The table lists volume per atom and density for 14 crystals that contain indium. All values were calculated with PBEsol in the unnamed code.

| crystal | volume per atom (Å³) | density (g/cm³) |
|---|---|---|
| In4Ni7Au (P2/m) | 13.9 | 10.7 |
| InPd4Sn2Sb (I4/mmm) | 20.2 | 9.3 |
| InCu4 (P-6m2) | 13.7 | 8.9 |
| Eu6InCd (P-6m2) | 31.1 | 7.6 |
| LuGa2InO6 (R3) | 11.7 | 7.5 |
| AlIn7N8 (Cm) | 14.8 | 6.6 |
| In3BN4 (P3m1) | 13.1 | 6.5 |
| In2Se3 (P-3m1) | 25.8 | 6.0 |
| AlIn2Sb2N (P3m1) | 25.5 | 5.6 |
| Al2InAsN4 (P-42m) | 12.7 | 4.9 |
| In2S3 (P-3m1) | 23.0 | 4.7 |
| Al5GaIn2Sb4As4 (P1) | 27.7 | 4.6 |
| Cs2InPBr6 (P4/mmm) | 32.8 | 4.5 |
| Al3InN4 (Cm) | 11.6 | 4.5 |

No clear link between density and volume per atom appears here. Mean atomic mass in u, divided by volume per atom in Å³, then multiplied by 1.6605, gives the density in g/cm³. Nearly equal density (7.6 g/cm³ for Eu6InCd, 7.5 g/cm³ for LuGa2InO6) comes here with clearly different volume per atom, 31.1 Å³ against 11.7 Å³. Of all entries, Cs2InPBr6 shows the largest volume per atom (32.8 Å³) and Al3InN4 the smallest (11.6 Å³). Averaged over the 5 crystals that contain nitrogen, the volume per atom comes to 15.5 Å³. Over the others it comes to 22.2 Å³.